Calculated formation energy and effective electron mass of crystals that contain aluminium

The following table reports the formation energy and effective electron mass of 8 crystals that contain aluminium. All values were computed at the SCAN level with VASP 6.6.1. Whether each of these crystals can actually be prepared lies outside the scope of such calculations, and several of them are known only as hypothetical structures.

```
crystal    structure  formation energy (eV/atom)  electron mass (mₑ)
AlTlAsP          R3m                      -0.225               0.038
AlPSe4           I-4                      -0.464               0.635
YAlAsP           R3m                      -0.850               0.623
YAlN2           R-3m                      -1.517               0.337
AlBiO3        I4/mcm                      -2.271               0.230
BaTiAl2O6     P4/mmm                      -2.909               1.037
SrTiAl2O6      I-42m                      -3.168               1.401
CaZrAl2O6        R32                      -3.455               1.395
```

Of all entries, SrTiAl2O6 shows the largest effective electron mass, 1.401 mₑ, and AlTlAsP the smallest, 0.038 mₑ. In general, a higher formation energy is accompanied by a smaller effective electron mass. An exception is AlPSe4: its formation energy (-0.464 eV/atom) is higher than that of AlBiO3 (-2.271 eV/atom), yet its effective electron mass (0.635 mₑ) is larger than that of AlBiO3 (0.230 mₑ). Those 4 crystals that contain oxygen show a mean effective electron mass of 1.016 mₑ, whereas the others show 0.408 mₑ.